I run PET-OMat-S calculations in UPET for 11 crystals of space group C2, and the table shows the resulting mean nearest-neighbour distance and density. I include the mean atomic mass for comparison, but it comes straight from the formula, not from the calculations.

```
crystal    mean nearest-neighbour distance (Å)  mean atomic mass (u)  density (g/cm³)
HfSiO4                                   1.757                 45.10              3.8
Si6GeC5                                  1.862                 25.10              3.4
Ta2W2MoN5                                2.208                 89.56             14.1
VCrP8                                    2.234                 35.07              3.8
TaCrP8                                   2.247                 48.07              5.0
NbCrP8                                   2.249                 39.27              4.0
Si11Ge                                   2.370                 31.80              2.6
TaNbP2                                   2.538                 83.95              8.7
In3Cu7                                   2.645                 78.93              8.8
Al3Ga2Sb5                                2.694                 82.92              4.6
InAu10Bi                                 2.901                191.12             16.5
```

Si11Ge has the lowest density, 2.6 g/cm³, and InAu10Bi the highest, 16.5 g/cm³. As a rule, though not a strict one, a crystal with a higher mean atomic mass also has a higher density. Compare HfSiO4 with NbCrP8. The mean atomic mass is 45.10 u for HfSiO4 and 39.27 u for NbCrP8. The density is 3.8 g/cm³ and 4.0 g/cm³. So HfSiO4 has the higher mean atomic mass and yet the lower density. Although HfSiO4 has heavier atoms than NbCrP8, it is the less dense of the two. Its volume per atom is 19.706 Å³ compared with 16.188 Å³, and that outweighs the extra mass.